Calculated density of states near the Fermi level, Fermi velocity and volume per atom are given for 6 crystals with the Heusler structure. The calculations were done with vdW-DF-cx in VASP.

```
crystal  DOS within 0.2 eV of the Fermi level (states/eV per atom)  mean Fermi velocity (×10⁵ m/s)  volume per atom (Å³)
AlGaNi2                                                      0.417                             7.3                11.850
InNi2Sn                                                      0.319                             8.1                15.279
Lu2MgGa                                                      0.595                             3.9                21.915
Lu2MgTa                                                      2.030                             1.9                22.295
Lu2MgAl                                                      0.550                             4.3                22.524
Lu2MgIn                                                      0.680                             3.6                24.024
```

The volume per atom ranges from 11.850 Å³ for AlGaNi2 to 24.024 Å³ for Lu2MgIn. On the whole, the volume per atom is smaller in crystals whose Fermi velocity is higher. The trend is not without exceptions. One exception is InNi2Sn compared with AlGaNi2: InNi2Sn has the higher Fermi velocity of the two (8.1 ×10⁵ m/s against 7.3 ×10⁵ m/s), yet its volume per atom is larger (15.279 Å³ against 11.850 Å³).